The band gaps tabulated here were calculated for 7 crystals that contain potassium. The calculations used LDA and were run in the unnamed code. Unlike the other columns, the mean atomic mass is taken from the formula rather than from the calculations.

```
crystal         structure  mean atomic mass (u)  band gap (eV)
K2CO3            P6_3/mmc                    23            3.4
KF            zinc blende                    29            5.1
KNiF3    cubic perovskite                    31            1.0
KCl           zinc blende                    37            4.6
KCdF3    cubic perovskite                    42            2.8
KBr           zinc blende                    60            4.1
KI            zinc blende                    83            3.8
```

Of the crystals listed, KF has the largest band gap, at 5.1 eV, and KNiF3 the smallest band gap, at 1.0 eV. No clear relationship between the band gap and the mean atomic mass emerges from this table. Moving down the group within the series KF 5.1 eV, KCl 4.6 eV, KBr 4.1 eV, KI 3.8 eV, the band gap goes down each time.